### Calculated volume per atom and density of elemental crystals

Below are 15 elemental crystals with their volume per atom and density, as calculated in the unnamed plane-wave code with r2SCAN+rVV10.

| crystal | volume per atom (Å³) | density (g/cm³) |
|---|---|---|
| Rb (bcc) | 94.3 | 1.5 |
| Bi (R-3m) | 35.5 | 9.8 |
| Sn (diamond) | 34.9 | 5.7 |
| Sb (R-3m) | 30.7 | 6.6 |
| Se (P3_121) | 26.8 | 4.9 |
| Zr (hcp) | 23.2 | 6.5 |
| Mg (C2/m) | 22.6 | 1.8 |
| Mg (hcp) | 22.4 | 1.8 |
| Ga (Fmmm) | 17.8 | 6.5 |
| Al (fcc) | 15.8 | 2.8 |
| W (bcc) | 15.8 | 19.3 |
| Si (I4_1/amd) | 15.2 | 3.1 |
| Ir (P-1) | 14.1 | 22.7 |
| Ni (fcc) | 10.4 | 9.4 |
| C (diamond) | 5.6 | 3.5 |

The volume per atom ranges from 5.6 Å³ for C up to 94.3 Å³ for Rb. For these crystals, knowing the volume per atom tells you little about the density. Density is the mean atomic mass divided by the volume per atom. With the mass in u and the volume in Å³, multiplying by 1.6605 gives g/cm³.